Calculated change in volume per atom and substitution energy, tantalum-doped crystals

Runs in GPAW with PBEsol gave the change in volume per atom and substitution energy of the 8 tantalum-doped crystals listed in the table.

```
crystal   crystal structure                                                             defect  change in volume (%)  substitution energy (eV)
NbSi3C4                P3m1                                         Ta-doped, cell of 32 atoms                   0.0                      -0.2
ScFe2           cubic Laves                                         Ta-doped, cell of 24 atoms                  -0.5                       0.2
NbCu3Se4              P-42m  Ta-doped, −3% biaxial strain in the (001) plane, cell of 32 atoms                   0.1                       0.1
ZrGa3                I4/mmm                                         Ta-doped, cell of 36 atoms                  -1.0                       1.2
ZrCu4Ag               F-43m                                         Ta-doped, cell of 24 atoms                  -1.2                       1.6
Zr5Ge3             P6_3/mcm                                         Ta-doped, cell of 32 atoms                  -0.8                       1.3
Ti3VSi8                C222                                         Ta-doped, cell of 24 atoms                   0.5                       0.3
W2MoSi6                C222                                         Ta-doped, cell of 36 atoms                   0.6                      -0.6
```

Ta-doped ZrCu4Ag came out with the highest substitution energy (1.6 eV), while Ta-doped W2MoSi6 had the lowest substitution energy (-0.6 eV). In most cases, a crystal with a higher substitution energy showed a smaller change in volume per atom. One case ran the other way: Ta-doped Ti3VSi8, with the higher substitution energy (0.3 eV against -0.2 eV for Ta-doped NbSi3C4), had a change in volume per atom of 0.5 %, larger than the 0.0 % of Ta-doped NbSi3C4. Averaged over the 3 crystals that contain zirconium, the substitution energy was 1.4 eV, against 0.0 eV for the rest. Neutral defects only. Energies are for atoms exchanged with the pure elements.